# Crystals of space group P-6m2: elastic constant C11, volume per atom and elastic constant C13

For 13 crystals of space group P-6m2, the elastic constant C11, volume per atom and elastic constant C13 given here were computed at the PET-OMat-S level using UPET.

```
crystal     C11 (GPa)  volume per atom (Å³)  C13 (GPa)
TaV2N3            648                  9.45        154
MnFe4CoPt2        309                 12.76        142
Co2NiIr           373                 12.09        112
Co7Ir             344                 11.51         93
Ni2BiAs           145                 17.08         93
Zr5C2N3           337                 12.89         86
In2Ni3Pd          193                 16.57         69
InCu2Ag3          114                 16.96         64
V3Mn3Sn2          162                 14.53         61
Mn2CdSb            44                 20.98         38
La4TiAs4C          77                 32.38         18
KSnAsCl2           24                 33.65          8
Rb4CuAsBr3         13                 43.83          4
```

The volume per atom is largest for Rb4CuAsBr3 and smallest for TaV2N3, with values of 43.83 Å³ and 9.45 Å³ respectively. There is a general tendency for the volume per atom to decrease as the elastic constant C11 increases, with some departures from it. The trend does not hold for Co2NiIr and Co7Ir. Although the elastic constant C11 of Co2NiIr is higher (373 GPa compared with 344 GPa), its volume per atom of 12.09 Å³ is larger than the 11.51 Å³ of Co7Ir. A mean volume per atom of 31.73 Å³ is found for the 4 crystals that contain arsenic, against 14.19 Å³ for all other entries.